Calculated Fermi velocity and maximum atomic spin moment of crystals that contain palladium

The Fermi velocity and maximum atomic spin moment given below for 11 crystals that contain palladium were obtained from PBEsol calculations performed with VASP.

| crystal | mean Fermi velocity (×10⁵ m/s) | max. spin moment of an atom (μB) |
|---|---|---|
| Ni2AuPd (I-4m2) | 2.3 | 0.623 |
| NiPd (Pmmn) | 2.3 | 0.784 |
| CoNi2Pd (P3m1) | 2.4 | 1.818 |
| MnCoNiPd (P4mm) | 2.5 | 3.474 |
| Ni2PdPt (R3m) | 2.8 | 0.776 |
| Fe3Pd (R-3m) | 2.9 | 2.726 |
| FePd (P-3m1) | 2.9 | 2.796 |
| Ni2PdPt (R-3m) | 3.0 | 0.797 |
| FeCo2Pd (I4/mmm) | 3.2 | 2.709 |
| MnPd2Sb (Heusler) | 5.3 | 3.905 |
| MnPdTe2 (P-3m1) | 5.3 | 3.494 |

MnCoNiPd (3.474 μB) and MnPdTe2 (3.494 μB) differ little in maximum atomic spin moment. Their Fermi velocities, 2.5 ×10⁵ m/s and 5.3 ×10⁵ m/s, are however clearly distinct. The maximum atomic spin moment and the Fermi velocity are positively correlated in this set, in that a larger maximum atomic spin moment usually goes together with a higher Fermi velocity. MnCoNiPd and Ni2PdPt (R-3m) depart from this trend: MnCoNiPd has the larger maximum atomic spin moment (3.474 μB against 0.797 μB), yet its Fermi velocity is lower (2.5 ×10⁵ m/s against 3.0 ×10⁵ m/s). Averaged over the 3 crystals that contain manganese, the Fermi velocity is 4.4 ×10⁵ m/s. For the other crystals the average is 2.7 ×10⁵ m/s.